Work function, mean nearest-neighbour distance, density of states near the Fermi level and surface energy for a set of films with (001) faces

For 6 films with (001) faces, the table gives work function, mean nearest-neighbour distance, density of states near the Fermi level and surface energy. The values come from PBE calculations that I run in VASP 6.6.1.

```
crystal        crystal structure    film  work function (eV)  mean nearest-neighbour distance (Å)  DOS within 0.2 eV of the Fermi level (states/eV per atom)  surface energy (J/m²)
Ta2NbC3(001)                Immm  14.3 Å               4.111                                 2.19                                                        0.4                  3.304
ZrTi4N5(001)                Immm   7.6 Å               3.014                                 2.03                                                        0.6                  2.607
CoNiSiGe(001)             P2_1/m   5.9 Å               4.344                                 2.28                                                        0.7                  1.557
Mg3Ru2(001)               P4_132   5.2 Å               3.897                                 2.62                                                        0.6                  1.421
Ni3CuSn2(001)               Immm  19.1 Å               4.416                                 2.54                                                        0.7                  0.792
PdSbS(001)                 P2_13   9.4 Å               4.763                                 2.49                                                        0.4                  0.415
```

PdSbS(001) has the lowest surface energy, 0.415 J/m², and Ta2NbC3(001) the highest, 3.304 J/m². Crystals with a higher surface energy mostly have a smaller mean nearest-neighbour distance, though not without exception. Mg3Ru2(001) and PdSbS(001) go against this: Mg3Ru2(001) has the higher surface energy (1.421 J/m² against 0.415 J/m²), yet its mean nearest-neighbour distance is larger, 2.62 Å against 2.49 Å.